**Calculated band gap and mean nearest-neighbour distance of crystals that contain oxygen**

Using VASP 6.6.1 at the PBE level, we have calculated the band gap and mean nearest-neighbour distance of 18 crystals that contain oxygen. The results are collected in the table below.

| crystal | band gap (eV) | mean nearest-neighbour distance (Å) |
|---|---|---|
| HfZn2SnO6 (Cm) | 1.71 | 1.9864 |
| NaAu3O2 (P-3m1) | 1.37 | 2.3096 |
| YCoO3 (P4mm) | 0.00 | 1.9507 |
| ZrSiGe2O6 (P4/mmm) | 0.98 | 2.0109 |
| SrCaNb2O6 (P4mm) | 0.00 | 2.1513 |
| NaCu7O4 (C2/m) | 0.77 | 1.8850 |
| MgHfAl2O6 (Imm2) | 3.93 | 1.9176 |
| CuScO2 (R3m) | 0.00 | 1.9962 |
| LaYGa2O6 (R32) | 3.49 | 2.0607 |
| Tl6SeO6 (R-3) | 1.57 | 2.1636 |
| KMgCO3F (P-6m2) | 3.55 | 1.6910 |
| CdSO4 (Cmcm) | 2.85 | 1.6196 |
| Ba2Bi2O5 (P2_1/c) | 2.13 | 2.2343 |
| LaScTiSnO6 (F-43m) | 2.35 | 2.1392 |
| CaZn3O4 (P-43m) | 1.45 | 2.0454 |
| LiTaNbAgO6 (C2) | 2.37 | 2.0120 |
| Zn2Ga3InO8 (Cm) | 1.10 | 1.9851 |
| ZrSnO4 (Cmmm) | 2.01 | 2.1021 |

NaAu3O2 shows the largest mean nearest-neighbour distance of the set (2.3096 Å). At the other end lies CdSO4, with 1.6196 Å. Comparison of the mean nearest-neighbour distance with the band gap reveals no consistent trend across these crystals. HfZn2SnO6 and CuScO2 have nearly the same mean nearest-neighbour distance (1.9864 Å and 1.9962 Å) but clearly different values of the band gap (1.71 eV and 0.00 eV).